### Films that contain lithium compared by electron affinity and band gap

Collected here are 13 films that contain lithium together with their electron affinity and band gap, as calculated in VASP 6.6.1 with PBEsol. The crystal structures had been relaxed beforehand with a different method, PBE.

```
crystal,crystal structure,film,electron affinity (eV),band gap (eV)
Li6TeO6(10-11),R-3,15.0 Å,2.25,2.67
LiSiNO(100),Pca2_1,10.5 Å,2.49,3.52
LiPbIO(010),C2/m,10.1 Å,3.17,2.57
Li5I3Cl2(110),–,"11 Å, Cl at the surface",1.81,2.96
Li5H2I3(110),–,"11 Å, H at the surface",1.34,2.78
LiScS2(11-20),R-3m,7.4 Å,3.57,1.95
LiNbO3(11-20),R3c,7.8 Å,4.21,3.02
LiGaSe2(11-20),R3m,16.2 Å,4.87,0.62
LiBC5(010),Amm2,7.6 Å,4.74,0.57
LiCl(11-20),wurtzite,13.7 Å,1.82,5.75
Li3As(11-20),P6/mmm,6.8 Å,3.35,0.63
Li2Ga2Se3S(11-20),–,"8 Å, S at the surface",4.42,1.36
LiP5(100),Pna2_1,10.5 Å,3.88,0.61
```

The band gap ranges from 0.57 eV for LiBC5(010) up to 5.75 eV for LiCl(11-20). On the whole, the electron affinity is smaller where the band gap is larger, although the rule is not strict. LiNbO3(11-20) and LiPbIO(010) provide a counterexample. The band gap of LiNbO3(11-20) is larger (3.02 eV against 2.57 eV), but the electron affinity of LiNbO3(11-20) is larger (4.21 eV against 3.17 eV). LiSiNO(100) and Li5H2I3(110) also go against the tendency. With 3.52 eV for LiSiNO(100) and 2.78 eV for Li5H2I3(110), LiSiNO(100) has the larger band gap, and yet its electron affinity of 2.49 eV is larger than that of Li5H2I3(110) at 1.34 eV. For LiGaSe2(11-20) and Li3As(11-20), the band gaps nearly agree at 0.62 eV and 0.63 eV, while the electron affinities, 4.87 eV and 3.35 eV, are clearly apart.